The 9 crystals of space group I-4 in the table were treated with PBE in VASP, and their effective hole mass and band gap are given as calculated. Before these calculations, the geometries were relaxed with PBEsol.

| crystal | hole mass (mₑ) | band gap (eV) |
|---|---|---|
| MgZnHg2Te4 | 0.132 | 0.54 |
| ZrHf2TiS8 | 0.509 | 0.69 |
| LiIn2CuTe4 | 0.212 | 0.72 |
| Si4GeC5 | 0.471 | 1.48 |
| ZnGa2Se4 | 0.275 | 1.50 |
| MgZn4S5 | 0.428 | 2.46 |
| Li2CdSiSe4 | 0.927 | 2.48 |
| LiZnPO4 | 2.829 | 4.30 |
| AlPO4 | 4.956 | 5.73 |

No crystal in the table exceeds AlPO4 in effective hole mass, at 4.956 mₑ, and none falls below MgZnHg2Te4, at 0.132 mₑ. Ordered by effective hole mass, the crystals fall roughly into the same order of band gap. The trend does not hold for ZrHf2TiS8 relative to ZnGa2Se4. The effective hole mass is larger for ZrHf2TiS8 (0.509 mₑ) than for ZnGa2Se4 (0.275 mₑ), while the band gap is smaller for ZrHf2TiS8 (0.69 eV) than for ZnGa2Se4 (1.50 eV).